### Mean nearest-neighbour distance, band gap and work function for a set of films with (11-20) faces

This table holds calculated values for 9 films with (11-20) faces. It gives their mean nearest-neighbour distance, band gap and work function. PBE in VASP was used.

```
crystal,crystal structure,film,mean nearest-neighbour distance (Å),band gap (eV),work function (eV)
GeSnC2(11-20),R3m,3.4 Å,1.76,0.0,4.12
CoPdO2(11-20),R-3m,4.3 Å,1.88,0.0,4.75
TaAlSiC(11-20),R3m,9.2 Å,2.17,0.0,4.08
CoNiCu(11-20),P3m1,3.8 Å,2.37,0.0,4.41
Cr2SbAs(11-20),P-6m2,5.7 Å,2.55,0.0,4.53
CuPt(11-20),R-3m,5.5 Å,2.60,0.0,5.08
AgSnTeSe(11-20),R3m,6.3 Å,2.76,0.0,4.62
Sn2SbCl(11-20),R-3m,6.7 Å,2.94,0.0,4.24
TlBi2(11-20),P6/mmm,11.5 Å,3.23,0.0,3.76
```

The work function varies without a clear pattern as the mean nearest-neighbour distance changes. The mean nearest-neighbour distance ranges from 1.76 Å for GeSnC2(11-20) to 3.23 Å for TlBi2(11-20).